Point defects in crystals that contain lead: change in volume per atom and distance to the site's neighbours

Here we look at 20 point defects in crystals that contain lead. Their change in volume per atom and distance to the site's neighbours were calculated with PET-OMat-S+D3(BJ), using UPET 0.3.1, and are collected in the table.

```
crystal	crystal structure	defect	change in volume (%)	mean distance to neighbours (Å)
SiPbAs2	R3m	In-doped, −1.5% biaxial strain in the (0001) plane, cell of 28 atoms	-0.512	2.70
CaPbF4	P2_1/m	12.5% O	-2.902	2.32
CdPbI4	P3m1	Au-doped, cell of 24 atoms	-0.172	3.03
PbTiO3	P4mm	In-doped, cell of 30 atoms	-1.005	2.39
SnPb2I4Br2	P3m1	S-doped, cell of 36 atoms	-1.687	2.77
Si3Ge4Pb	Pm	8.33% Bi	3.018	2.79
CsPbI3	I4/mcm	16.7% S	-8.556	2.62
SnPb3O6	R-3	8.33% In	-0.977	2.19
PbBrF	P4/nmm	I-doped, cell of 24 atoms	2.212	3.52
TiPb2S6	P-3m1	Ga-doped, cell of 36 atoms	-2.738	2.48
PbO2	Pa-3	Sn-doped, cell of 48 atoms	-1.041	2.11
ZnPbSeS	P3m1	Bi-doped, cell of 32 atoms	-0.762	2.79
SnPbI4	R-3m	25% Te	-7.353	3.05
Si5PbC6	P3m1	4.17% N	0.212	1.85
HfTiPb2O6	P4mm	Sb-doped, cell of 40 atoms	-0.067	2.16
SiPbC2	P3m1	Ga-doped, cell of 36 atoms	0.943	2.13
TiSnPb2O6	P4mm	Ta-doped, cell of 40 atoms	-0.904	2.01
ZrTiPb2O6	P4mm	Al-doped, cell of 30 atoms	-0.504	1.82
PbI2	P6_3mc	Bi-doped, cell of 24 atoms	-0.686	3.13
TaAlPb2O6	Pmm2	8.33% F	1.549	2.12
```

In this set, no crystal has a distance to the site's neighbours above that of I-doped PbBrF (3.52 Å), and none has one below that of Al-doped ZrTiPb2O6 (1.82 Å). Comparing the change in volume per atom and the distance to the site's neighbours column, we find no clear trend between them. A mean distance to the site's neighbours of 2.11 Å is found for the 7 crystals that contain oxygen, and one of 2.71 Å for the rest. An almost equal change in volume per atom does not guarantee a similar distance to the site's neighbours. In-doped SiPbAs2 and Al-doped ZrTiPb2O6 have changes in volume per atom of -0.512 % and -0.504 %, yet distances to the site's neighbours of 2.70 Å and 1.82 Å.